### Calculated values of lattice parameter a and band gap, crystals of space group P4/nmm that contain sulfur

The following 7 crystals of space group P4/nmm that contain sulfur were calculated with rev-vdW-DF2 in VASP. The table gives their lattice parameter a and band gap.

\begin{tabular}{lrr}
\hline
crystal & a (Å) & band gap (eV) \\
\hline
SrBiS2F & 4.04 & 0.8 \\
Pb2SeS & 4.29 & 0.3 \\
CdSnS2 & 4.99 & 0.0 \\
Zn3Se2S & 4.07 & 1.6 \\
GeSnS2 & 4.76 & 0.2 \\
MgSn2S3 & 4.92 & 0.5 \\
SnS & 4.89 & 0.3 \\
\hline
\end{tabular}

In general, a larger lattice parameter a goes with a smaller band gap in this table. MgSn2S3 is an exception to this: its lattice parameter a is larger than that of GeSnS2 (4.92 Å against 4.76 Å), yet its band gap is larger (0.5 eV against 0.2 eV). A close match in lattice parameter a (4.04 Å for SrBiS2F, 4.07 Å for Zn3Se2S) does not carry over to band gap, which is 0.8 eV for SrBiS2F and 1.6 eV for Zn3Se2S.